**Maximum zone-centre phonon frequency without LO shift and elastic constant C11 across crystals that contain fluorine**

For 11 crystals that contain fluorine, we calculated the maximum zone-centre phonon frequency without LO shift and elastic constant C11. The calculations used PBEsol and were carried out in the unnamed code.

| crystal | max. phonon at Γ, no LO shift (cm⁻¹) | C11 (GPa) |
|---|---|---|
| Rb4VGaF12 (P-3m1) | 687 | 40.3 |
| Na3CrF6 (P-31c) | 596 | 65.1 |
| ThK2F6 (P-62m) | 442 | 69.0 |
| Cu2ClF (P4/mmm) | 330 | 76.1 |
| Sr2CdSe2F2 (P-4m2) | 299 | 106.0 |
| KYF4 (R-3m) | 448 | 108.0 |
| Ca2PbF6 (P-3m1) | 388 | 115.3 |
| RbCdF3 (cubic perovskite) | 407 | 116.8 |
| ZnTlF3 (cubic perovskite) | 356 | 124.0 |
| SrCd2F6 (P-3m1) | 364 | 126.7 |
| CaMnF6 (Fm-3m) | 648 | 158.7 |

Rb4VGaF12 has the highest maximum zone-centre phonon frequency without LO shift in the table. The lowest belongs to Sr2CdSe2F2. Knowing the elastic constant C11 of a crystal here says little about its maximum zone-centre phonon frequency without LO shift. The mean maximum zone-centre phonon frequency without LO shift comes to 357 cm⁻¹ for the 3 crystals that contain cadmium. It comes to 487 cm⁻¹ for all the others.